Using GPAW 26.7.0, PBEsol calculations were carried out for 17 point defects in crystals that contain ruthenium. The table holds their calculated density of states near the Fermi level and defect formation energy.

| crystal | crystal structure | defect | DOS within 0.4 eV of the Fermi level (states/eV per atom) | defect formation energy (eV) |
|---|---|---|---|---|
| Al2NiRu | Heusler | Ru vacancy, cell of 31 atoms | 0.338 | 0.713 |
| Al6Cu2Ru | P-3m1 | Al-on-Ru antisite, cell of 36 atoms | 0.343 | 1.075 |
| Al4CuRu | R-3m | H interstitial, cell of 25 atoms | 0.374 | -0.088 |
| Al8Cu3Ru | C222 | Al vacancy (next to 11 Al and 4 Cu), cell of 35 atoms | 0.389 | 1.200 |
| Al4Co2PtRu | Cmmm | Al-on-Pt antisite, −1.5% biaxial strain in the (001) plane, cell of 32 atoms | 0.404 | 1.998 |
| RuBiO3 | R3c | Bi-on-Ru antisite, cell of 30 atoms | 0.436 | 0.440 |
| Al2CoRu | P4/mmm | Ru vacancy, cell of 31 atoms | 0.563 | 1.655 |
| IrRu2WO8 | Cmmm | O vacancy (next to 1 Ir and 2 Ru), cell of 23 atoms | 0.567 | 3.609 |
| Al4Ir2Ru2Mo | P3m1 | Al vacancy (next to 1 Ir, 3 Mo and 6 Ru), cell of 35 atoms | 0.627 | -0.592 |
| TiNbRu2 | P4/mmm | Ru vacancy, cell of 31 atoms | 0.693 | 1.346 |
| AlGaRu2 | P4/mmm | Ru vacancy, cell of 31 atoms | 0.738 | 1.213 |
| GaRu | P4/mmm | Ru vacancy, −1.5% biaxial strain in the (001) plane, cell of 31 atoms | 0.793 | 0.050 |
| TiNbRuMo | F-43m | Ru-on-Ti antisite, cell of 32 atoms | 0.798 | 0.609 |
| IrRu | WC type | H interstitial, cell of 37 atoms | 0.934 | 0.573 |
| Fe7Ru | Im-3m | Fe-on-Ru antisite, cell of 32 atoms | 0.954 | -0.663 |
| RuRe | R-3m | Ru-on-Re antisite, cell of 32 atoms | 0.962 | -0.020 |
| TaNbRu6 | P4/mmm | Ru vacancy (next to 4 Nb and 8 Ru), cell of 31 atoms | 1.083 | 2.584 |

Across the entries, the defect formation energy and the density of states near the Fermi level varied without a clear pattern between them. Across the table, the defect formation energy ranged from -0.663 eV for the Fe-on-Ru antisite in Fe7Ru to 3.609 eV for the O vacancy in IrRu2WO8. The Al vacancy in Al8Cu3Ru and the Ru vacancy in AlGaRu2 had nearly the same defect formation energy (1.200 eV and 1.213 eV) but clearly different densities of states near the Fermi level (0.389 states/eV per atom and 0.738 states/eV per atom).

Only neutral defects were considered, and the pure elements served as the reservoirs for exchanged atoms.